I used VASP 6.6.1 with r2SCAN to calculate the change in volume per atom and distance to the site's neighbours of 9 point defects in crystals that contain tin. The table collects the results.

| crystal | crystal structure | defect | change in volume (%) | mean distance to neighbours (Å) |
|---|---|---|---|---|
| ZnHgSn2Sb4 | I-4 | 20% Tl | 1.122 | 2.895 |
| Nb3Sn | Pm-3n | 25% Zn | -2.056 | 2.869 |
| Sn | diamond | 3.12% Al | -1.204 | 2.694 |
| Ca2Ge2Sn | P4/mbm | 12.5% Sb | 2.962 | 2.656 |
| Ge3Sn | R3m | 14.3% In | -0.149 | 2.593 |
| La2SnS5 | Pbam | Ga-doped, cell of 32 atoms | -1.269 | 2.529 |
| SnC | P6_3mc | 25% B | 3.377 | 2.263 |
| Si2Ge2SnC | P3m1 | P-doped, cell of 24 atoms | 4.119 | 2.259 |
| Si2GeSnO8 | Pm | 12.5% F | 13.427 | 2.181 |

Crystals with a larger distance to the site's neighbours mostly have a smaller change in volume per atom. One deviation concerns ZnHgSn2Sb4 with 20% Tl and Ga-doped La2SnS5: with 2.895 Å against 2.529 Å, ZnHgSn2Sb4 with 20% Tl has the larger distance to the site's neighbours, yet its change in volume per atom, 1.122 %, is larger than the -1.269 % of Ga-doped La2SnS5.

Averaged over the 4 crystals that contain germanium, the change in volume per atom is 5.090 %. For the rest it is -0.006 %. In this table the largest change in volume per atom belongs to Si2GeSnO8 with 12.5% F, with 13.427 %, and the smallest change in volume per atom to Nb3Sn with 25% Zn, with -2.056 %.